The table brings together 17 crystals of two elements and their mean nearest-neighbour distance, Fermi velocity and density, every figure the result of a calculation with r2SCAN, run in the unnamed plane-wave code.

| crystal | mean nearest-neighbour distance (Å) | mean Fermi velocity (×10⁵ m/s) | density (g/cm³) |
|---|---|---|---|
| Au2Pt (Immm) | 2.8470 | 8.450 | 19.52 |
| RhRu (P4/nmm) | 2.6646 | 5.701 | 12.44 |
| AlAu (CsCl type) | 2.7556 | 11.581 | 11.54 |
| InPd3 (I4/mmm) | 2.7908 | 7.236 | 11.27 |
| YAu (CsCl type) | 3.1045 | 6.874 | 10.30 |
| ZnPb3 (Fm-3m) | 3.3069 | 11.332 | 10.24 |
| HfZn3 (Fm-3m) | 2.7325 | 6.178 | 9.90 |
| AlMo3 (Immm) | 2.6532 | 3.985 | 8.51 |
| InCd (Fd-3m) | 3.1741 | 12.046 | 7.66 |
| In3Sn (C2/m) | 3.2731 | 10.641 | 7.21 |
| CuO (wurtzite) | 1.9029 | 2.418 | 5.96 |
| InP (NiAs type) | 2.7631 | 6.380 | 5.74 |
| VS (NiAs type) | 2.3785 | 3.566 | 5.21 |
| SiSn (R-3m) | 2.5549 | 4.486 | 4.50 |
| LiZr (CsCl type) | 2.9135 | 3.327 | 4.28 |
| Al3Cu (Cmmm) | 2.7199 | 10.552 | 4.09 |
| Mg2Zn (antifluorite) | 2.7774 | 9.583 | 2.87 |

Where the Fermi velocity is higher, the mean nearest-neighbour distance is usually larger as well. The trend is not without exceptions. The Fermi velocity of Al3Cu is higher than that of LiZr, 10.552 ×10⁵ m/s compared with 3.327 ×10⁵ m/s, but the mean nearest-neighbour distance of Al3Cu is smaller: 2.7199 Å against 2.9135 Å. Another pair that goes against the trend is AlAu and YAu. Although AlAu has a higher Fermi velocity (11.581 ×10⁵ m/s, against 6.874 ×10⁵ m/s for YAu), its mean nearest-neighbour distance is smaller: 2.7556 Å as opposed to 3.1045 Å. InCd has the highest Fermi velocity in the table, 12.046 ×10⁵ m/s, and CuO the lowest Fermi velocity, 2.418 ×10⁵ m/s.